The table below lists the elastic constant C11, elastic constant C12 and elastic constant C33 of 14 crystals of space group P3m1, all calculated with rev-vdW-DF2 in VASP.

| crystal | C11 (GPa) | C12 (GPa) | C33 (GPa) |
|---|---|---|---|
| BaIBr | 28.21 | 10 | 10.54 |
| PbIBr | 29.41 | 10 | 18.08 |
| SnIBr | 30.76 | 10 | 19.36 |
| Ag2PbSbI | 49.84 | 26 | 44.19 |
| Al2TeSe | 78.02 | 21 | 31.16 |
| SnSeS | 108.00 | 30 | 28.50 |
| GeSeS | 118.31 | 44 | 30.39 |
| HfSeS | 130.35 | 26 | 39.28 |
| AlSiPS | 137.75 | 30 | 32.08 |
| TiWSe2S2 | 166.75 | 51 | 50.09 |
| W3MoTe3Se5 | 166.79 | 34 | 49.39 |
| WSeS | 167.06 | 0 | 42.99 |
| WMoSe2S2 | 208.25 | 46 | 52.89 |
| ZrSO | 244.84 | 76 | 35.15 |

In this set, WMoSe2S2 stands at the top in elastic constant C33, with 52.89 GPa, and BaIBr at the bottom, with 10.54 GPa. A higher elastic constant C33 usually goes together with a higher elastic constant C11 in this table. A case that does not fit is that of Ag2PbSbI and AlSiPS. The elastic constant C33 is 44.19 GPa for Ag2PbSbI and 32.08 GPa for AlSiPS, and the elastic constant C11 is 49.84 GPa and 137.75 GPa, so the crystal with the higher elastic constant C33 here has the lower elastic constant C11. Averaged over the 3 crystals that contain bromine, the elastic constant C33 is 15.99 GPa. For the remaining crystals the mean is 39.65 GPa.